Calculated mean nearest-neighbour distance and density for crystals that contain mercury

Each of the 9 crystals that contain mercury in the table was calculated with PBEsol in Quantum ESPRESSO 7.5, and the columns give the mean nearest-neighbour distance and density that came out.

| crystal | structure | mean nearest-neighbour distance (Å) | density (g/cm³) |
|---|---|---|---|
| HgN2 | C2/m | 1.85 | 5.05 |
| Mg3Hg3Te4Se2 | P3m1 | 2.72 | 5.87 |
| Zn3HgTe4 | P-43m | 2.66 | 6.38 |
| Cd2HgTe3 | Pm | 2.82 | 6.49 |
| Zn3CdHg2Te3Se3 | P31m | 2.59 | 6.52 |
| Zn3Hg3Te5S | P3m1 | 2.63 | 6.84 |
| Hg5Te4Se | R3m | 2.77 | 7.87 |
| HgSe2 | Pa-3 | 2.52 | 7.90 |
| Hg2PdPt3Te6 | P-3m1 | 2.67 | 10.67 |

Sorted from the largest mean nearest-neighbour distance to the smallest mean nearest-neighbour distance, the list starts with Cd2HgTe3 at 2.82 Å and ends with HgN2 at 1.85 Å. We looked for a trend between the density and the mean nearest-neighbour distance here and found none worth stating.